### Crystals of space group Fmm2 that contain nitrogen compared by formation energy, effective electron mass, mean nearest-neighbour distance and lattice parameter b

The formation energy, effective electron mass, mean nearest-neighbour distance and lattice parameter b of 6 crystals of space group Fmm2 that contain nitrogen were calculated with r2SCAN+rVV10, using the unnamed plane-wave code, and are collected in the table.

| crystal | formation energy (eV/atom) | electron mass (mₑ) | mean nearest-neighbour distance (Å) | b (Å) |
|---|---|---|---|---|
| AlGa2N3 | −0.58 | 0.213 | 1.818 | 9.8458 |
| ScB2N3 | −1.23 | 0.532 | 1.543 | 8.4613 |
| GaB2N3 | −0.94 | 0.553 | 1.517 | 8.1646 |
| Zr2TiSnN4Cl4 | −1.59 | 0.833 | 2.200 | 8.0960 |
| AlB2N3 | −1.19 | 0.639 | 1.512 | 8.1242 |
| InB2N3 | −0.68 | 0.415 | 1.558 | 8.4730 |

Crystals with a larger effective electron mass mostly have a lower formation energy. The tendency does not hold for GaB2N3 and ScB2N3. Although GaB2N3 has the larger effective electron mass of the two (0.553 mₑ, 0.532 mₑ), its formation energy of −0.94 eV/atom is higher than the −1.23 eV/atom of ScB2N3. The formation energy increases steadily down the group in AlB2N3 −1.19 eV/atom, GaB2N3 −0.94 eV/atom, InB2N3 −0.68 eV/atom.